# Band gap and lattice parameter a of crystals of space group R32

This table brings together 12 crystals of space group R32 and reports their band gap and lattice parameter a, which we compute with optB88-vdW in SIESTA 5.4.2.

| crystal | band gap (eV) | a (Å) |
|---|---|---|
| SrAl2SnO6 | 0.49 | 5.33 |
| Y2SnPbO6 | 0.90 | 5.99 |
| Y2TiPbO6 | 1.42 | 5.89 |
| Y2ZrPbO6 | 1.97 | 5.98 |
| LaAl2BiO6 | 2.58 | 5.42 |
| SrHfAl2O6 | 3.66 | 5.30 |
| LaScAl2O6 | 3.69 | 5.30 |
| LuAlO3 | 4.01 | 5.32 |
| YAlO3 | 4.07 | 5.40 |
| BaSc2B2O7 | 4.12 | 5.28 |
| ScAlO3 | 4.38 | 5.12 |
| BaAl2B2O7 | 4.58 | 5.04 |

SrAl2SnO6 has the smallest band gap of the set and BaAl2B2O7 the largest, with 0.49 eV and 4.58 eV. The table shows a tendency for the band gap to decrease as the lattice parameter a increases. One exception involves Y2ZrPbO6 and SrAl2SnO6. Although Y2ZrPbO6 has the larger lattice parameter a, with 5.98 Å against 5.33 Å, its band gap of 1.97 eV is larger than that of SrAl2SnO6, 0.49 eV. A further exception involves YAlO3 and SrHfAl2O6. The lattice parameter a of YAlO3 is larger than that of SrHfAl2O6 (5.40 Å versus 5.30 Å), but the band gap of YAlO3, at 4.07 eV, is larger than the 3.66 eV of SrHfAl2O6. With almost equal lattice parameter a (5.33 Å for SrAl2SnO6, 5.30 Å for SrHfAl2O6), the two crystals still reach quite different values of band gap, 0.49 eV and 3.66 eV.